# Crystals that contain antimony: calculated Debye temperature, estimated Vickers hardness and minimum direct gap

This table collects our PBEsol results for the Debye temperature, estimated Vickers hardness and minimum direct gap of 19 crystals that contain antimony. We run all calculations in VASP 6.6.1.

| crystal | elastic Debye temperature (K) | estimated Vickers hardness (GPa) | minimum direct gap (eV) |
|---|---|---|---|
| B4SbP3 (P-43m) | 787.7 | 19.9 | 0.80 |
| AlB2Sb3 (I-4m2) | 368.2 | 7.7 | 0.18 |
| Ga4SbP3 (P6_3mc) | 367.0 | 6.8 | 0.48 |
| Ga4SbAs2P (I-42m) | 328.5 | 6.3 | 0.46 |
| Ga2SbP (P-4m2) | 317.9 | 5.9 | 0.26 |
| Al3Ga3Sb2As3P (Cm) | 332.4 | 5.8 | 1.01 |
| Al4SbAs2P (I-42m) | 373.1 | 5.7 | 1.08 |
| AlGaSbP (Pmm2) | 337.5 | 5.6 | 0.32 |
| Al4GaSb3P2 (R3m) | 331.0 | 5.1 | 0.25 |
| Al2GaSb2P (Imm2) | 315.4 | 5.1 | 0.49 |
| Al5Sb3P2 (R3m) | 339.6 | 5.0 | 0.27 |
| Al4Sb2AsP (P3m1) | 332.7 | 4.9 | 0.29 |
| Al3GaSb3P (Cm) | 305.6 | 4.9 | 0.37 |
| AlGa3Sb4 (P-43m) | 261.4 | 4.6 | 0.28 |
| Al3GaSb4 (P-4m2) | 274.0 | 4.4 | 0.83 |
| Al4GaSb5 (R3m) | 275.1 | 4.4 | 0.61 |
| Al3InSb3As (R3m) | 267.3 | 4.2 | 0.69 |
| Al2GaInSb4 (Cm) | 247.6 | 4.1 | 0.38 |
| Al3InSb4 (R3m) | 253.4 | 4.0 | 0.77 |

As a tendency, the table pairs a higher Debye temperature with a higher estimated Vickers hardness. Al5Sb3P2 and Ga2SbP go against this tendency. The Debye temperature of Al5Sb3P2 is higher (339.6 K against 317.9 K), yet its estimated Vickers hardness is lower (5.0 GPa against 5.9 GPa). The tendency fails for AlGaSbP and Ga4SbAs2P too. Here AlGaSbP reaches the higher Debye temperature (337.5 K against 328.5 K), and yet the estimated Vickers hardness of AlGaSbP is lower than that of Ga4SbAs2P, at 5.6 GPa compared with 6.3 GPa. Of all entries, B4SbP3 shows the highest estimated Vickers hardness (19.9 GPa) and Al3InSb4 the lowest estimated Vickers hardness (4.0 GPa).